This section treats 10 films with (11-20) faces. The table gives their density of states near the Fermi level and work function, each computed with LDA in SIESTA. A relaxation with PBEsol precedes these calculations and fixes the crystal structures.

| crystal | crystal structure | film | DOS within 0.2 eV of the Fermi level (states/eV per atom) | work function (eV) |
|---|---|---|---|---|
| WN(11-20) | WC type | 5.7 Å | 0.4 | 4.5 |
| Cu4Ag3Pt(11-20) | R3m | 5.4 Å | 0.4 | 4.6 |
| Si5Pb(11-20) | P3m1 | 6.0 Å | 0.4 | 4.7 |
| Hf2Ti2C3N(11-20) | R-3m | 6.3 Å | 0.4 | 3.4 |
| TiB2(11-20) | P6/mmm | 9.1 Å | 0.5 | 4.7 |
| Mg2ZnNiSn2(11-20) | R3m | 6.5 Å | 0.5 | 4.0 |
| ZrWC2(11-20) | – | 9 Å, W at the surface | 0.5 | 3.7 |
| ZnCoSO(11-20) | P3m1 | 5.2 Å | 0.6 | 5.0 |
| CoAg(11-20) | WC type | 5.3 Å | 1.1 | 4.4 |
| IrRu(11-20) | R-3m | 6.7 Å | 1.3 | 4.6 |

For the work function, ZnCoSO(11-20) marks the upper end of the table at 5.0 eV, and Hf2Ti2C3N(11-20) marks the lower end at 3.4 eV. We find no clear connection between the density of states near the Fermi level and the work function of these crystals.